### Films with (100) faces: ionisation energy, mean nearest-neighbour distance, minimum direct gap and electron affinity

For 11 films with (100) faces, the table gives the ionisation energy, mean nearest-neighbour distance, minimum direct gap and electron affinity as calculated in Quantum ESPRESSO 7.5 at the PBEsol level.

<table>
<tr><th>crystal</th><th>crystal structure</th><th>film</th><th>ionisation energy (eV)</th><th>mean nearest-neighbour distance (Å)</th><th>minimum direct gap (eV)</th><th>electron affinity (eV)</th></tr>
<tr><td>KCdSb(100)</td><td>P4/nmm</td><td>7.2 Å</td><td>3.4</td><td>3.0562</td><td>0.3</td><td>3.12</td></tr>
<tr><td>Pb5TeSe2S2(100)</td><td>I4mm</td><td>6.5 Å</td><td>4.4</td><td>2.7384</td><td>0.7</td><td>4.08</td></tr>
<tr><td>HgCdTe2(100)</td><td>Pmn2_1</td><td>4.6 Å</td><td>5.4</td><td>2.7370</td><td>1.9</td><td>3.48</td></tr>
<tr><td>LaTeF(100)</td><td>P4/nmm</td><td>4.3 Å</td><td>5.4</td><td>2.6969</td><td>2.2</td><td>3.40</td></tr>
<tr><td>GaIn2SbAs2(100)</td><td>Imm2</td><td>8.6 Å</td><td>4.9</td><td>2.5445</td><td>0.9</td><td>3.92</td></tr>
<tr><td>Zn6Te5Se(100)</td><td>C2</td><td>12.7 Å</td><td>5.2</td><td>2.5339</td><td>1.6</td><td>3.62</td></tr>
<tr><td>Ga3AsP2(100)</td><td>Imm2</td><td>7.8 Å</td><td>5.2</td><td>2.3502</td><td>1.3</td><td>4.17</td></tr>
<tr><td>LaInO3(100)</td><td>Pnma</td><td>11.9 Å</td><td>5.8</td><td>2.1728</td><td>2.3</td><td>3.54</td></tr>
<tr><td>VBS4(100)</td><td>I-4</td><td>5.1 Å</td><td>5.9</td><td>1.9797</td><td>0.4</td><td>5.45</td></tr>
<tr><td>TiSiO4(100)</td><td>C2/m</td><td>13.3 Å</td><td>5.8</td><td>1.7951</td><td>1.7</td><td>4.32</td></tr>
<tr><td>MgSiO3(100)</td><td>C2/m</td><td>15.5 Å</td><td>6.6</td><td>1.7742</td><td>3.3</td><td>3.26</td></tr>
</table>

The mean nearest-neighbour distance and the ionisation energy tend to move in opposite directions: a larger mean nearest-neighbour distance usually comes with a lower ionisation energy. The tendency does not hold for HgCdTe2(100) and GaIn2SbAs2(100). Although HgCdTe2(100) has a larger mean nearest-neighbour distance (2.7370 Å against 2.5445 Å), its ionisation energy of 5.4 eV is higher than the 4.9 eV of GaIn2SbAs2(100). Also compare LaTeF(100) with Zn6Te5Se(100). Although the mean nearest-neighbour distance of LaTeF(100) is larger (2.6969 Å versus 2.5339 Å), its ionisation energy is higher (5.4 eV versus 5.2 eV). The mean nearest-neighbour distance is largest for KCdSb(100), at 3.0562 Å, and smallest for MgSiO3(100), at 1.7742 Å.